The table below lists the minimum direct gaps of 13 crystals of space group P4/mmm, as calculated with PBE in CP2K. The structures on which these results rest had been relaxed with r2SCAN beforehand. The mean atomic mass is given for reference. It is determined by the formula rather than by the calculations.

```
crystal      mean atomic mass (u)  minimum direct gap (eV)
CaZrAl2O6                   28.13                     2.49
SrTiAl2O6                   28.54                     0.85
SrCaTi2O6                   31.94                     2.12
SrZrAl2O6                   32.88                     2.38
MgHfAl2O6                   35.28                     3.01
Zr3SiO8                     35.81                     0.76
CaHfAl2O6                   36.85                     2.96
SrHfAl2O6                   41.61                     2.83
Ti2SnPbO6                   51.76                     1.09
SrZr2PbO6                   57.33                     3.21
Ba4Zr5PbO15                 58.10                     3.46
KHf2BiS6                    79.74                     0.49
ZrHf2Pb3O9                  80.92                     2.39
```

The minimum direct gap ranges from 0.49 eV for KHf2BiS6 to 3.46 eV for Ba4Zr5PbO15. No clear tendency links the minimum direct gap with the mean atomic mass in this set of crystals. For SrZrAl2O6 and ZrHf2Pb3O9, the minimum direct gaps are nearly equal (2.38 eV, 2.39 eV), whereas the mean atomic masses, 32.88 u and 80.92 u, differ markedly.